# Calculated values: band gap, electron affinity and ionisation energy of films with (100) faces that contain oxygen

The table lists band gap, electron affinity and ionisation energy for 9 films with (100) faces that contain oxygen. All values were calculated with PBE in GPAW 26.7.0. The crystal structures used here were relaxed beforehand with PBEsol.

\begin{tabular}{lrrrrr}
\hline
crystal & crystal structure & film & band gap (eV) & electron affinity (eV) & ionisation energy (eV) \\
\hline
CdSO4(100) & Pmn2\_1 & 16.3 Å & 2.925 & 4.5 & 7.457 \\
GeO2(100) & P4\_12\_12 & 7.4 Å & 2.737 & 4.8 & 7.505 \\
TiSiO4(100) & Cmmm & 12.5 Å & 1.302 & 6.3 & 7.564 \\
Mg2SnO4(100) & Pbam & 7.8 Å & 1.796 & 4.7 & 6.505 \\
ZnSiO3(100) & C2/m & 11.8 Å & 1.559 & 4.8 & 6.351 \\
GaInO3(100) & C2/m & 19.1 Å & 1.697 & 5.0 & 6.712 \\
HfO2(100) & P4\_2/nmc & 8.9 Å & 3.241 & 1.8 & 5.030 \\
SiGeSn2O8(100) & Cmm2 & 9.6 Å & 0.964 & 6.0 & 6.982 \\
Li2GeO3(100) & Cmc2\_1 & 9.6 Å & 3.827 & 2.3 & 6.147 \\
\hline
\end{tabular}

Most pairs of crystals follow one pattern. The one with the higher ionisation energy also has the larger electron affinity. One exception is CdSO4(100) against ZnSiO3(100). CdSO4(100) has the higher ionisation energy (7.457 eV against 6.351 eV), but its electron affinity is smaller: 4.5 eV against 4.8 eV.